### Films with (100) faces, computed density of states near the Fermi level, work function and mean nearest-neighbour distance

For 9 films with (100) faces, the density of states near the Fermi level, work function and mean nearest-neighbour distance were calculated with PBEsol using GPAW. The results are collected in the following table.

| crystal | crystal structure | film | DOS within 0.2 eV of the Fermi level (states/eV per atom) | work function (eV) | mean nearest-neighbour distance (Å) |
|---|---|---|---|---|---|
| MgInPd6(100) | – | 8 Å, Mg at the surface | 0.73 | 4.6 | 2.71 |
| Nb2C(100) | Pnma | 16.3 Å | 0.55 | 3.3 | 2.14 |
| AuBiTe4(100) | P2/m | 5.9 Å | 0.79 | 5.0 | 2.83 |
| Pt4Si3Ge(100) | – | 11 Å, Ge at the surface | 0.32 | 4.8 | 2.43 |
| LuOs2Si2(100) | I4/mmm | 8.2 Å | 0.84 | 4.7 | 2.50 |
| In(100) | I4/mmm | 13.4 Å | 0.46 | 4.0 | 3.22 |
| NbSiAs(100) | P4/nmm | 5.2 Å | 0.82 | 4.6 | 2.57 |
| CuW(100) | P4/nmm | 6.4 Å | 0.60 | 4.0 | 2.46 |
| MoSiGe(100) | Pnma | 9.3 Å | 0.53 | 5.0 | 2.52 |

The density of states near the Fermi level ranges from 0.32 states/eV per atom for Pt4Si3Ge(100) to 0.84 states/eV per atom for LuOs2Si2(100). The table does not suggest any clear connection between the mean nearest-neighbour distance and the density of states near the Fermi level. Although the mean nearest-neighbour distance is almost identical for Pt4Si3Ge(100) and CuW(100), at 2.43 Å and 2.46 Å, their density of states near the Fermi level differs markedly: 0.32 states/eV per atom against 0.60 states/eV per atom.